# Crystals that contain hafnium compared by density, mean nearest-neighbour distance and minimum direct gap

For a first look at crystals that contain hafnium, the table shows the density, mean nearest-neighbour distance and minimum direct gap of 9 of them, as calculated with optB86b-vdW in VASP.

```
crystal                    density (g/cm³)  mean nearest-neighbour distance (Å)  minimum direct gap (eV)
HfO2 (Pca2_1)                       10.548                                 2.06                    4.575
HfSiO4 (F-43m)                       3.228                                 1.68                    4.567
SrHfO3 (cubic perovskite)            7.490                                 2.23                    4.074
HfPbO3 (P4mm)                       10.135                                 2.15                    2.650
Ba2HfGeO6 (P4/mmm)                   7.697                                 2.15                    1.722
Hf3Se2S4 (P3m1)                      6.604                                 2.57                    1.314
HfTi3O8 (Cmmm)                       6.454                                 2.09                    1.207
HfNiSi (half-Heusler)                9.243                                 2.49                    1.105
HfPtS4 (P2/m)                        6.828                                 2.45                    0.906
```

Of all the crystals in the table, HfO2 has the largest minimum direct gap, 4.575 eV, and HfPtS4 has the smallest, 0.906 eV. The minimum direct gap and the mean nearest-neighbour distance tend to move in opposite directions: where the minimum direct gap is larger, the mean nearest-neighbour distance is mostly smaller.

SrHfO3 and HfTi3O8 go against this. With 4.074 eV, SrHfO3 has the larger minimum direct gap (for HfTi3O8 it is 1.207 eV), but the mean nearest-neighbour distance of SrHfO3, 2.23 Å, is larger than that of HfTi3O8, 2.09 Å. We find the same kind of exception for Hf3Se2S4 and HfPtS4. With 1.314 eV, Hf3Se2S4 has the larger minimum direct gap, while HfPtS4 has 0.906 eV. The mean nearest-neighbour distance of Hf3Se2S4, however, is larger: 2.57 Å against 2.45 Å for HfPtS4. We can split the table into two groups: 6 crystals that contain oxygen, with a mean minimum direct gap of 3.132 eV, and the rest, with a mean of 1.108 eV.